Results for crystals that contain silver: density and volume per atom

The values in the table come from PBEsol+D3(BJ) calculations in the unnamed plane-wave code and give the density and volume per atom of 7 crystals that contain silver.

| crystal | structure | density (g/cm³) | volume per atom (Å³) |
|---|---|---|---|
| AlAgS2 | I-42d | 4.1 | 20.1 |
| AlGaAg2S4 | I-4 | 4.5 | 20.2 |
| AgGaS2 | I-42d | 4.9 | 20.3 |
| ScAgO2 | R-3m | 5.8 | 13.2 |
| ScAl2Ag3O6 | C2/m | 6.2 | 11.5 |
| AlAgO2 | P6_3/mmc | 6.5 | 10.7 |
| AlAgO2 | R-3m | 6.5 | 10.7 |

Splitting the table, we find a mean volume per atom of 20.2 Å³ for the 3 crystals that contain sulfur and of 11.5 Å³ for the rest. The table shows a general tendency for the density to decrease as the volume per atom increases, although not in every case.

Compared with AlAgS2, AgGaS2 has a larger volume per atom, 20.3 Å³ against 20.1 Å³, but a density that is higher, 4.9 g/cm³ against 4.1 g/cm³. Although the atoms of AgGaS2 take up more room than those of AlAgS2, AgGaS2 has the higher density. The mean atomic mass explains this: 60 u for AgGaS2 against 50 u for AlAgS2.